The table below lists Fermi velocity, degree of spin polarisation near the Fermi level and net spin moment per atom for 13 crystals of three elements, all calculated with LDA in PySCF. All structures were first relaxed with PBEsol.

```
crystal            mean Fermi velocity (×10⁵ m/s)  degree of spin polarisation (%)  net moment per atom (μB)
MnCo2Si (Heusler)                           5.201                             98.2                       1.2
MnCo2Ge (Heusler)                           5.070                             92.7                       1.3
GdYGe2 (Amm2)                               4.362                              4.7                       1.8
FeNiPt (P3m1)                               4.142                             57.7                       1.3
Fe2NiPt (Pmmm)                              4.141                             45.1                       1.6
MnFePt2 (Pmmm)                              3.402                             20.6                       1.8
FeCoPt2 (Pmmm)                              3.058                             59.8                       1.4
MnGaCo2 (Heusler)                           1.963                             62.3                       1.0
TbGaAs (P-6m2)                              1.389                             75.0                       2.2
TbSnAs (P-6m2)                              1.311                             77.5                       2.2
TbInAs (P-6m2)                              1.194                             76.8                       2.2
TbCdAs (P-6m2)                              1.054                             76.5                       2.1
NdSmZn2 (Heusler)                           0.654                             87.0                       2.6
```

In this set the Fermi velocity is highest for MnCo2Si (5.201 ×10⁵ m/s) and lowest for NdSmZn2 (0.654 ×10⁵ m/s). In most cases, a crystal whose net spin moment per atom is larger has a lower Fermi velocity. Against the trend, GdYGe2 combines a larger net spin moment per atom than MnGaCo2 (1.8 μB versus 1.0 μB) with a higher Fermi velocity (4.362 ×10⁵ m/s versus 1.963 ×10⁵ m/s). Split by whether they contain terbium, the crystals give mean Fermi velocities of 1.237 ×10⁵ m/s for the 4 that do and 3.555 ×10⁵ m/s for the others.